**Comparing volume per atom, Drude plasma energy, formation energy and net spin moment per atom among crystals of space group Cmmm**

Here we look at 15 crystals of space group Cmmm. Their volume per atom, Drude plasma energy, formation energy and net spin moment per atom, as listed below, are results of calculations with PBEsol, performed in VASP.

\begin{tabular}{lrrrr}
\hline
crystal & volume per atom (Å³) & Drude plasma energy (eV) & formation energy (eV/atom) & net moment per atom (μB) \\
\hline
Fe3Pd & 12.4 & 5.615 & 0.12 & 2.1 \\
Co3Pd & 11.6 & 6.631 & 0.10 & 1.4 \\
Co2NiPd & 11.6 & 6.709 & 0.09 & 1.1 \\
Co2NiRh & 11.3 & 6.477 & 0.06 & 1.1 \\
Ni3Pd & 11.6 & 6.771 & 0.06 & 0.6 \\
Co2NiPt & 11.8 & 6.288 & -0.02 & 1.1 \\
FeNi3 & 10.6 & 6.150 & -0.03 & 1.1 \\
Ni3Pt & 11.7 & 6.216 & -0.04 & 0.5 \\
Ni2PdPt & 12.7 & 6.409 & -0.04 & 0.5 \\
Fe2CoPt & 12.2 & 5.609 & -0.04 & 1.8 \\
FeNi2Pt & 12.0 & 5.581 & -0.08 & 1.1 \\
Fe2NiPt & 12.2 & 5.946 & -0.11 & 1.6 \\
Fe2PdPt & 13.3 & 6.100 & -0.13 & 1.6 \\
AlFe2B2 & 8.9 & 3.850 & -0.46 & 0.5 \\
Mn2AlB2 & 8.8 & 2.647 & -0.54 & 0.1 \\
\hline
\end{tabular}

Among these crystals, the Drude plasma energy is highest for Ni3Pd and lowest for Mn2AlB2, with values of 6.771 eV and 2.647 eV respectively. When we compare Drude plasma energy and formation energy, we find that the two tend to rise together: a higher Drude plasma energy mostly goes with a higher formation energy. The trend does not hold for Ni2PdPt and Fe3Pd. Although the Drude plasma energy of Ni2PdPt is higher (6.409 eV compared with 5.615 eV), its formation energy of −0.04 eV/atom is lower than the 0.12 eV/atom of Fe3Pd. The 9 crystals that contain nickel have a mean Drude plasma energy of 6.283 eV, while the others have a mean of 5.075 eV.